**A survey of maximum atomic spin moment, degree of spin polarisation near the Fermi level and density of states near the Fermi level in crystals that contain carbon**

What follows is a table of 10 crystals that contain carbon, each given with its maximum atomic spin moment, degree of spin polarisation near the Fermi level and density of states near the Fermi level. None of these figures was measured: they come from calculations with PBEsol, carried out in Quantum ESPRESSO 7.5. The crystal structures used here had previously been relaxed with PBE.

| crystal | max. spin moment of an atom (μB) | degree of spin polarisation (%) | DOS within 0.2 eV of the Fermi level (states/eV per atom) |
|---|---|---|---|
| FeBC (P6_3mc) | 2.422 | 24.7 | 0.4 |
| HfCr2CN2 (P3m1) | 2.176 | 48.1 | 0.5 |
| HfCrCN (P4/mmm) | 2.093 | 47.7 | 0.5 |
| HfCrWC3 (P3m1) | 1.679 | 23.3 | 0.4 |
| La3V3Tl2C2 (P-4m2) | 1.635 | 29.4 | 0.8 |
| CrFeCN (P3m1) | 1.319 | 20.4 | 0.7 |
| Mn3AsC (Pm-3m) | 0.937 | 17.9 | 0.9 |
| Sc3V3Tl2C2 (P-4m2) | 0.807 | 8.6 | 0.6 |
| LaMn2Ge2C (P4/mmm) | 0.540 | 11.5 | 0.7 |
| Cd2Co3Ni3C2 (P4mm) | 0.295 | 7.7 | 0.8 |

The spread in degree of spin polarisation near the Fermi level is bounded by Cd2Co3Ni3C2, at 7.7 %, and HfCr2CN2, at 48.1 %. A larger maximum atomic spin moment usually goes along with a higher degree of spin polarisation near the Fermi level, although the pattern is not strict. The tendency does not hold everywhere. For FeBC, the maximum atomic spin moment is 2.422 μB, above the 2.093 μB of HfCrCN, but the degree of spin polarisation near the Fermi level of FeBC, 24.7 %, is lower than that of HfCrCN, 47.7 %. For the 3 members of the table that contain hafnium, the mean degree of spin polarisation near the Fermi level comes to 39.7 %. The other crystals reach a mean of 17.2 %.